**Calculated Young's modulus and mean nearest-neighbour distance for crystals of space group P6_3/mmc**

Below are the Young's modulus and mean nearest-neighbour distance of 10 crystals of space group P6_3/mmc. The calculations used PBE as implemented in CP2K. The mean atomic mass was obtained from the formula and is not an output of the runs.

```
crystal  mean atomic mass (u)  Young's modulus (GPa)  mean nearest-neighbour distance (Å)
Al                      26.98                   74.7                                 2.84
YP                      59.94                   55.5                                 2.77
Cu                      63.55                  129.2                                 2.58
YN                      51.46                  137.9                                 2.33
Hf2SN2                  83.41                  198.7                                 2.25
LaLuO3                  72.38                  154.2                                 2.24
HfC                     95.25                  201.1                                 2.20
ScN                     29.48                  183.8                                 2.15
AlN                     20.49                  308.8                                 1.91
C                       12.01                 1125.5                                 1.54
```

Of all entries, C has the highest Young's modulus (1125.5 GPa) and YP the lowest Young's modulus (55.5 GPa). Crystals with a larger mean nearest-neighbour distance mostly have a lower Young's modulus. Al and YP go against this tendency. Al has the larger mean nearest-neighbour distance (2.84 Å against 2.77 Å), yet its Young's modulus is higher: 74.7 GPa against 55.5 GPa.